## Worked example: maximum shift of a host atom and maximum gap near the Fermi level of point defects in crystals that contain sulfur

For 17 point defects in crystals that contain sulfur, the maximum shift of a host atom and maximum gap near the Fermi level are given in the following table. The values were obtained from calculations with PBE in GPAW.

| crystal | crystal structure | defect | max. shift of a host atom (Å) | max. gap near the Fermi level (eV) |
|---|---|---|---|---|
| ZnIn2S4 | – | S vacancy (next to 3 In and 1 Zn), sheet, cell of 27 atoms | 1.267 | 0.98 |
| NbTl3Se2S2 | Fmm2 | S-on-Tl antisite (6-fold site), cell of 32 atoms | 1.114 | 1.65 |
| CdZnS2 | P-4m2 | Cd-on-S antisite, cell of 32 atoms | 0.657 | 1.26 |
| HfTiS4 | Pc | S vacancy (site 4 of 4), cell of 23 atoms | 0.517 | 0.31 |
| ZnS | zinc blende | S vacancy, cell of 31 atoms | 0.470 | 2.22 |
| ZrHf2Se3S3 | – | S vacancy (next to 2 Hf and 1 Zr), sheet, cell of 26 atoms | 0.359 | 0.95 |
| KInS2 | R-3m | F interstitial, cell of 29 atoms | 0.355 | 1.90 |
| MgPb2SeS2 | Immm | Pb vacancy, cell of 29 atoms | 0.224 | 0.79 |
| K2Pt4Se3S3 | Cm | Li interstitial, cell of 25 atoms | 0.140 | 0.93 |
| RbYS2 | R-3m | Rb vacancy, cell of 27 atoms | 0.124 | 2.51 |
| NaYS2 | R-3m | Y-on-Na antisite, cell of 28 atoms | 0.122 | 2.04 |
| MnCr2S4 | spinel | Mn vacancy, cell of 27 atoms | 0.084 | 0.31 |
| Ga2SeS | – | S-on-Se antisite, sheet, cell of 48 atoms | 0.070 | 1.78 |
| Ba4In2Te2S5 | P4/mbm | S-on-Te antisite, cell of 26 atoms | 0.069 | 2.13 |
| CdPb2SeS2 | P3m1 | Se-on-S antisite (next to 3 Cd and 3 Pb), cell of 24 atoms | 0.067 | 0.64 |
| ZnCo2S4 | spinel | Zn vacancy, cell of 27 atoms | 0.036 | 0.45 |
| Cd2HgSeS2 | P3m1 | Cd-on-Hg antisite, cell of 24 atoms | 0.034 | 0.31 |

Of all crystals in the table, the S vacancy in ZnIn2S4 has the largest maximum shift of a host atom, 1.267 Å, while the Cd-on-Hg antisite in Cd2HgSeS2 has the smallest maximum shift of a host atom, 0.034 Å. If the maximum shift of a host atom and the maximum gap near the Fermi level of the crystals are compared, no clear pattern is found.